**Films that contain boron: surface energy and mean nearest-neighbour distance**

This memo reports surface energy and mean nearest-neighbour distance for 10 films that contain boron. All values come from SevenNet-0 calculations in SevenNet.

| crystal | crystal structure | film | surface energy (J/m²) | mean nearest-neighbour distance (Å) |
|---|---|---|---|---|
| Ta2BP(11-20) | R-3m | 10.0 Å | 2.4 | 2.3069 |
| MoB(110) | I4_1/amd | 6.6 Å | 2.2 | 2.0636 |
| WB(110) | I4_1/amd | 5.6 Å | 2.4 | 2.0774 |
| ScB2N3(100) | C2/m | 5.3 Å | 0.3 | 1.5699 |
| VB(001) | Cmcm | 7.4 Å | 3.3 | 2.0053 |
| BN(110) | zinc blende | 9.0 Å | 2.6 | 1.5187 |
| MnCoB2(100) | Pmn2_1 | 9.0 Å | 2.5 | 1.9480 |
| ReWB(110) | Fmmm | 4.0 Å | 2.6 | 2.1386 |
| GdB12(001) | Fm-3m | 11.2 Å | 2.5 | 1.7536 |
| MgB2(11-20) | P6/mmm | 9.1 Å | 2.2 | 1.9468 |

VB(001) has the highest surface energy in the table, at 3.3 J/m², and ScB2N3(100) the lowest, at 0.3 J/m². In this set the mean nearest-neighbour distance does not follow the surface energy in any clear way.